The table lists the calculated maximum gap near the Fermi level and maximum atomic spin moment of 8 point defects in crystals that contain silicon. All values were obtained with HSE06@PBE in GPAW. Before these calculations, all structures had been relaxed with PBE.

| crystal | crystal structure | defect | max. gap near the Fermi level (eV) | max. spin moment of an atom (μB) |
|---|---|---|---|---|
| Al4SiO8 | C2/m | 6.25% N | 3.621 | 0.24 |
| SiGeN2O | Cm | Ge vacancy, cell of 29 atoms | 2.479 | 0.39 |
| BaSiN2 | Cmce | C-doped, cell of 32 atoms | 2.219 | 0.18 |
| Si3N4 | P6_3/m | S-doped, cell of 28 atoms | 2.028 | 0.13 |
| Si3Ge3N8 | P31c | Sb-doped, cell of 28 atoms | 1.775 | 0.17 |
| ZnSiN2 | R3m | N vacancy (next to 1 Si), cell of 27 atoms | 1.669 | 0.14 |
| Si2GeN4 | Cc | N vacancy (site 1 of 4), cell of 27 atoms | 1.546 | 0.21 |
| Hf3Si3N8 | R3 | Ge-doped, cell of 28 atoms | 1.397 | 0.11 |

Of all entries, Al4SiO8 with 6.25% N has the largest maximum gap near the Fermi level (3.621 eV) and Ge-doped Hf3Si3N8 the smallest maximum gap near the Fermi level (1.397 eV). Crystals with a larger maximum atomic spin moment tend to have a larger maximum gap near the Fermi level. The tendency does not hold for the N vacancy in Si2GeN4 compared with S-doped Si3N4. Although the maximum atomic spin moment of the N vacancy in Si2GeN4 is larger, at 0.21 μB against 0.13 μB, its maximum gap near the Fermi level of 1.546 eV is smaller than the 2.028 eV of S-doped Si3N4.